## On the longitudinal speed of sound, bulk modulus and Young's modulus of crystals that contain sodium

For 8 crystals that contain sodium I calculated the longitudinal speed of sound, bulk modulus and Young's modulus with PBEsol, using the unnamed code, and the following table sets out the results.

| crystal | structure | longitudinal speed of sound (km/s) | bulk modulus (GPa) | Young's modulus (GPa) |
|---|---|---|---|---|
| ThNa2F6 | P-62m | 3.923 | 54.6 | 59.94 |
| Na3CrF6 | P-31c | 4.695 | 39.3 | 46.56 |
| NaPt2 | cubic Laves | 4.322 | 141.7 | 196.85 |
| NaMgSb | P4/nmm | 3.809 | 28.5 | 41.09 |
| Na2LiLu3Rh3Sb3 | Imm2 | 4.184 | 101.5 | 128.55 |
| NaCoO2 | R-3m | 7.347 | 151.7 | 231.67 |
| BaNa2CdSb2 | Pmc2_1 | 3.139 | 29.9 | 35.98 |
| Na4Zn3HgAs4 | I-42m | 3.543 | 40.6 | 49.12 |

Of the crystals in the table, NaCoO2 has the highest bulk modulus (151.7 GPa) and NaMgSb the lowest (28.5 GPa). As a rough rule, the higher the bulk modulus, the higher the Young's modulus, with some exceptions. Compare BaNa2CdSb2 and NaMgSb. The bulk modulus is 29.9 GPa for BaNa2CdSb2 and 28.5 GPa for NaMgSb, the Young's modulus 35.98 GPa and 41.09 GPa. Here the crystal with the higher bulk modulus has the lower Young's modulus, contrary to the trend. Whether all of these crystals can actually be made is not something these calculations reveal, and some are known only on paper.